Calculated density, volume per atom and density of states near the Fermi level for crystals that contain platinum

For 10 crystals that contain platinum, the density, volume per atom and density of states near the Fermi level were calculated with AM05 using VASP, and the results are given below.

\begin{tabular}{lrrr}
\hline
crystal & density (g/cm³) & volume per atom (Å³) & DOS within 0.2 eV of the Fermi level (states/eV per atom) \\
\hline
TaPt4Ge (P-6m2) & 18.4 & 15.6 & 0.687 \\
Pt7Sb (Fm-3m) & 19.9 & 15.5 & 1.081 \\
ScPt3 (Cu3Au type) & 17.0 & 15.4 & 0.669 \\
PtSi (P2\_13) & 12.7 & 14.5 & 0.219 \\
AlAgPtRu (F-43m) & 12.3 & 14.5 & 0.923 \\
AlCuPt2 (I-4m2) & 14.5 & 13.8 & 0.373 \\
NiPtSi2 (Pmn2\_1) & 9.6 & 13.3 & 0.270 \\
CoPt (CsCl type) & 16.2 & 13.0 & 1.748 \\
MnCoNiPt (Pmmm) & 12.9 & 11.8 & 1.226 \\
FeCo3Ni3Pt (P4mm) & 11.3 & 11.1 & 1.016 \\
\hline
\end{tabular}

As a tendency, the density increases with the volume per atom, so crystals with a larger volume per atom mostly show a higher density. Compared with CoPt, AlAgPtRu has a larger volume per atom (14.5 Å³ against 13.0 Å³) but a lower density (12.3 g/cm³ against 16.2 g/cm³), which runs against the trend. Density equals the mean atomic mass divided by the volume per atom. With the mass in u and the volume in Å³, multiplying by 1.6605 gives the density in g/cm³.